We begin with a table of 13 crystals that contain lithium and their mean nearest-neighbour distance and density. The values come from calculations with PET-OMat-S, carried out in UPET. The mean atomic mass in the table is not a result of the calculations. It follows directly from the formula.

```
crystal             mean nearest-neighbour distance (Å)  density (g/cm³)  mean atomic mass (u)
LiNd2AgSb4 (P-4m2)                                3.009              7.2                 111.3
LiAgPd2 (Heusler)                                 2.721              8.8                  81.9
LiSbSeS (Pm)                                      2.586              4.3                  59.9
KLiBr3 (R-3c)                                     2.851              3.2                  57.1
Li2IrReO6 (R3)                                    1.934              8.0                  48.8
Na7LiSe4 (P-43m)                                  2.899              2.6                  40.3
LiGe (Immm)                                       2.473              3.3                  39.8
Li3Sb (Fm-3m)                                     2.837              3.4                  35.6
LiAlGe (I4_1md)                                   2.631              2.8                  35.5
LiGaO2 (Pna2_1)                                   1.902              4.0                  27.2
Li2NiCuO4 (I-4m2)                                 1.959              4.8                  25.0
Li3AlNi3O8 (R-3m)                                 1.956              4.3                  23.5
LiCoPO4 (I-4)                                     1.686              3.1                  23.0
```

- Crystals with a larger mean nearest-neighbour distance tend to have a higher mean atomic mass as well.
- LiAlGe and Li2IrReO6 are one example that goes against this tendency. LiAlGe has the larger mean nearest-neighbour distance (2.631 Å against 1.934 Å), but its mean atomic mass is lower: 35.5 u against 48.8 u.
- The mean nearest-neighbour distance of LiNd2AgSb4, 3.009 Å, is the largest in the table, while that of LiCoPO4, 1.686 Å, is the smallest.